We start from a table of 7 crystals of space group Imm2 that contain silicon. The columns give the band gaps, which were obtained from HSE06 calculations run in the unnamed code. The structures used here were relaxed beforehand with r2SCAN. The mean atomic mass listed here follows from the formula and does not depend on the calculations.

| crystal | mean atomic mass (u) | band gap (eV) |
|---|---|---|
| MgSiO3 | 20.08 | 6.6 |
| ZnSiO3 | 28.29 | 4.5 |
| SiSn | 73.40 | 0.4 |
| AgSi2P3 | 42.83 | 0.4 |
| CuSi2P3 | 35.44 | 0.3 |
| Zr3HfSi8 | 56.40 | 0.0 |
| Cu2SiTe3 | 89.66 | 0.0 |

Here the two properties run against each other: where the mean atomic mass is higher, the band gap is usually smaller. An exception appears with SiSn and CuSi2P3. Although SiSn has the higher mean atomic mass (73.40 u against 35.44 u), its band gap of 0.4 eV is larger than the 0.3 eV of CuSi2P3.